# Computed density and Poisson's ratio of selected crystals that contain indium

For this report I calculated the density and Poisson's ratio of 10 crystals that contain indium, using PET-OMAD-S in UPET 0.3.1, and the results are gathered in the table below.

| crystal | density (g/cm³) | Poisson's ratio |
|---|---|---|
| Sc3Ga2InN6 (C2/m) | 6.04 | 0.2826 |
| In2CuAsTe2 (I-4m2) | 5.90 | 0.3227 |
| K3NaIn4Te8 (P422) | 5.18 | 0.2714 |
| NbInO4 (P2/c) | 6.23 | 0.3372 |
| InAuSn2 (P4mm) | 9.80 | 0.4522 |
| Ca2InSb (Amm2) | 4.51 | 0.2830 |
| Al3InAg4 (P-6m2) | 7.64 | 0.3896 |
| GaInSb2 (F-43m) | 5.63 | 0.2803 |
| SrIn2 (P6/mmm) | 6.07 | 0.2569 |
| In2B3N5 (Imm2) | 6.20 | 0.2845 |

The Poisson's ratio ranges from 0.2569 for SrIn2 up to 0.4522 for InAuSn2. There is a general tendency for the density to be higher where the Poisson's ratio is higher. Ca2InSb and SrIn2 are a case where the tendency fails, since Ca2InSb has the higher Poisson's ratio (0.2830 compared with 0.2569) but a density that is lower (4.51 g/cm³ compared with 6.07 g/cm³).